Below are calculated volume per atom and formation energy for 8 crystals that contain fluorine. Method: LDA, program: VASP.

| crystal | structure | volume per atom (Å³) | formation energy (eV/atom) |
|---|---|---|---|
| CdHgPF | P-6m2 | 20.3 | −0.72 |
| Li3OF | Pm-3m | 9.3 | −2.33 |
| LiF | wurtzite | 9.3 | −3.15 |
| CsPbBr2F | P4/mmm | 32.3 | −1.89 |
| Os2P2NF | Pc | 12.6 | −0.43 |
| RbCuF3 | cubic perovskite | 12.6 | −2.30 |
| NaAsF4 | R-3m | 11.9 | −2.42 |
| LaYCF | R3m | 16.7 | −1.66 |

As a rule, though with exceptions, the formation energy is higher where the volume per atom is larger. Compare CsPbBr2F and Os2P2NF: CsPbBr2F has a volume per atom of 32.3 Å³ and Os2P2NF one of 12.6 Å³, so CsPbBr2F has the larger volume per atom. Its formation energy is lower, though: −1.89 eV/atom for CsPbBr2F, −0.43 eV/atom for Os2P2NF.